The 11 films that contain oxygen in the table below were treated with HSE06@PBE in GPAW 26.7.0, and their calculated band gap, ionisation energy and electron affinity are listed. The structures were not relaxed in this step but had already been optimised with PBE.

```json
[
  {"crystal": "SnPbO2(110)", "crystal structure": "Imma", "film": "3.9 Å", "band gap (eV)": 2.2, "ionisation energy (eV)": 5.5, "electron affinity (eV)": 3.278},
  {"crystal": "HfO2(001)", "crystal structure": "P2_1/c", "film": "13.2 Å", "band gap (eV)": 5.6, "ionisation energy (eV)": 8.3, "electron affinity (eV)": 2.773},
  {"crystal": "SiO2(0001)", "crystal structure": "P3_221", "film": "14.7 Å", "band gap (eV)": 5.5, "ionisation energy (eV)": 9.8, "electron affinity (eV)": 4.287},
  {"crystal": "HfSiO4(110)", "crystal structure": "I4_1/amd", "film": "4.7 Å", "band gap (eV)": 5.7, "ionisation energy (eV)": 9.1, "electron affinity (eV)": 3.435},
  {"crystal": "KClO3(100)", "crystal structure": "Pnma", "film": "20.7 Å", "band gap (eV)": 6.9, "ionisation energy (eV)": 7.6, "electron affinity (eV)": 0.727},
  {"crystal": "ZrSiO4(110)", "crystal structure": "F-43m", "film": "8.8 Å", "band gap (eV)": 2.8, "ionisation energy (eV)": 7.1, "electron affinity (eV)": 4.366},
  {"crystal": "LiNbO3(10-11)", "crystal structure": "R-3", "film": "8.7 Å", "band gap (eV)": 5.5, "ionisation energy (eV)": 8.5, "electron affinity (eV)": 2.985},
  {"crystal": "GeSnO4(010)", "crystal structure": "Cmmm", "film": "13.3 Å", "band gap (eV)": 2.3, "ionisation energy (eV)": 8.8, "electron affinity (eV)": 6.525},
  {"crystal": "LaOF(110)", "crystal structure": "half-Heusler", "film": "4.1 Å", "band gap (eV)": 5.5, "ionisation energy (eV)": 6.5, "electron affinity (eV)": 0.934},
  {"crystal": "SnO2(100)", "crystal structure": "rutile", "film": "9.7 Å", "band gap (eV)": 3.0, "ionisation energy (eV)": 9.4, "electron affinity (eV)": 6.510},
  {"crystal": "Ga2O3(11-20)", "crystal structure": "R-3", "film": "5.1 Å", "band gap (eV)": 3.7, "ionisation energy (eV)": 8.5, "electron affinity (eV)": 4.859}
]
```

Of the crystals considered, GeSnO4(010) has the largest electron affinity, at 6.525 eV, whereas KClO3(100), at 0.727 eV, has the smallest. A larger electron affinity is, on the whole, accompanied by a smaller band gap. The comparison of Ga2O3(11-20) with SnPbO2(110) runs counter to this trend. Although Ga2O3(11-20) has the larger electron affinity of the two (4.859 eV against 3.278 eV), its band gap is larger (3.7 eV against 2.2 eV). Separating the table into the 3 crystals that contain tin and the others gives mean electron affinities of 5.438 eV and 3.046 eV respectively.